Crystals of space group R3 that contain nitrogen compared by formation energy, density and volume per atom

Using SevenNet at the SevenNet-0 level, we have calculated the formation energy, density and volume per atom of 8 crystals of space group R3 that contain nitrogen, and the table below sets them side by side. The mean atomic mass listed in the table follows from the formula of each crystal and does not depend on the calculations.

| crystal | formation energy (eV/atom) | mean atomic mass (u) | density (g/cm³) | volume per atom (Å³) |
|---|---|---|---|---|
| ZrHf3W2N6 | -1.017 | 90 | 13.3 | 11.2 |
| TaWMoN3 | -0.518 | 84 | 13.0 | 10.7 |
| Cd2Ge2I3N3 | 0.127 | 79 | 5.0 | 26.1 |
| ZrHf3Mo2N6 | -1.099 | 75 | 11.1 | 11.3 |
| Cd2Ge2Br3N3 | -0.049 | 65 | 5.7 | 19.0 |
| Hf3Ge3N8 | -0.727 | 62 | 7.5 | 13.7 |
| Ge3Sn3N8 | 0.150 | 49 | 6.0 | 13.6 |
| Ga5InN6 | -0.389 | 46 | 6.1 | 12.4 |

In most cases, a crystal with a higher density has a lower formation energy, though this should be read as a tendency rather than a strict rule. The tendency does not hold for ZrHf3W2N6 and ZrHf3Mo2N6. With a higher density (13.3 g/cm³ against 11.1 g/cm³), ZrHf3W2N6 still has a higher formation energy (-1.017 eV/atom against -1.099 eV/atom).

The crystals Ge3Sn3N8 and Ga5InN6 have nearly the same density, 6.0 g/cm³ and 6.1 g/cm³, yet their formation energy differs clearly, at 0.150 eV/atom for Ge3Sn3N8 and -0.389 eV/atom for Ga5InN6. In the table, Ge3Sn3N8 has the highest formation energy and ZrHf3Mo2N6 the lowest, with values of 0.150 eV/atom and -1.099 eV/atom respectively. We should keep in mind that such calculations say nothing about whether every one of these crystals can be made. Some of them are known only on paper.